Crystals of space group P-3m1: computed bulk modulus, minimum optical phonon frequency and elastic constant C11

For 20 crystals of space group P-3m1, the bulk modulus, minimum optical phonon frequency and elastic constant C11 given here come from MACE-MPA-0 calculations run in MACE. Unlike the other columns, the mean atomic mass follows directly from the formula.

```
crystal,bulk modulus (GPa),mean atomic mass (u),min. optical phonon at Γ (cm⁻¹),C11 (GPa)
VMoSe2,79.5,76.21,155,78.91
YNbBe2Si2,125.4,42.67,155,271.07
VWAs2,197.6,96.16,145,285.18
CoNiSn2,112.9,88.76,139,156.28
Y2ScN3,173.5,44.13,127,346.86
CrMo3N4,411.5,49.48,107,638.48
CrPtSb2,86.9,122.65,95,126.03
Zr2HfN3,258.6,67.16,95,422.72
Ba3Hf2SnO9,149.6,68.78,88,270.80
TaW2MoN4,423.2,87.58,77,655.73
ScNiAu2O4,114.8,70.20,62,154.01
Y2PTe2Se,63.6,90.49,58,90.49
NaLiFe4O6,130.4,29.11,54,228.47
HfTa2N3,304.3,97.07,53,398.07
Rb4AuRhC4,35.3,68.98,41,39.29
InAu2BiO4,92.0,97.72,32,113.90
In2AuSb3,43.2,131.98,32,55.93
Ni5Pd,191.9,66.65,32,312.70
Sc3GaCu4O8,137.4,36.67,30,200.61
GaIn3Cu4O8,117.6,49.77,23,156.47
```

Where the bulk modulus is higher, the elastic constant C11 is mostly higher too. Compare VWAs2 with Y2ScN3: the bulk modulus is 197.6 GPa against 173.5 GPa, while the elastic constant C11 is 285.18 GPa against 346.86 GPa, so the elastic constant C11 of VWAs2 is lower despite its higher bulk modulus. The comparison of Sc3GaCu4O8 with YNbBe2Si2 gives one more exception. Although Sc3GaCu4O8 has the higher bulk modulus of the two, 137.4 GPa against 125.4 GPa, its elastic constant C11 of 200.61 GPa is lower than the 271.07 GPa found for YNbBe2Si2. Among these crystals, the highest bulk modulus belongs to TaW2MoN4 and the lowest bulk modulus to Rb4AuRhC4.